**Crystals of space group P-6m2: volume per atom and density**

This table holds volume per atom and density of 10 crystals of space group P-6m2. Each value is an rVV10 result from VASP 6.6.1.

| crystal | volume per atom (Å³) | density (g/cm³) |
|---|---|---|
| WSeS | 20.0 | 8.156 |
| LuGaIn2O6 | 13.4 | 7.085 |
| NbSbTe4 | 31.1 | 6.449 |
| Ti4AlPbC2 | 15.1 | 6.194 |
| GaTlSeS | 27.2 | 5.868 |
| ZrNbTe2S2 | 24.3 | 5.722 |
| BeHgS2 | 20.3 | 5.597 |
| Ti4AlGeC2 | 13.9 | 4.706 |
| YPbAsI2 | 44.9 | 4.623 |
| NbVMo2S8 | 18.7 | 4.374 |

Sorting by volume per atom does not bring out any clear order in density. Mean atomic mass in u, divided by volume per atom in Å³, then multiplied by 1.6605, gives the density in g/cm³. Similar volume per atom does not mean similar density. For WSeS and BeHgS2, the volume per atom is 20.0 Å³ and 20.3 Å³, the density 8.156 g/cm³ and 5.597 g/cm³. YPbAsI2 has the largest volume per atom in the table, 44.9 Å³. LuGaIn2O6 has the smallest, 13.4 Å³.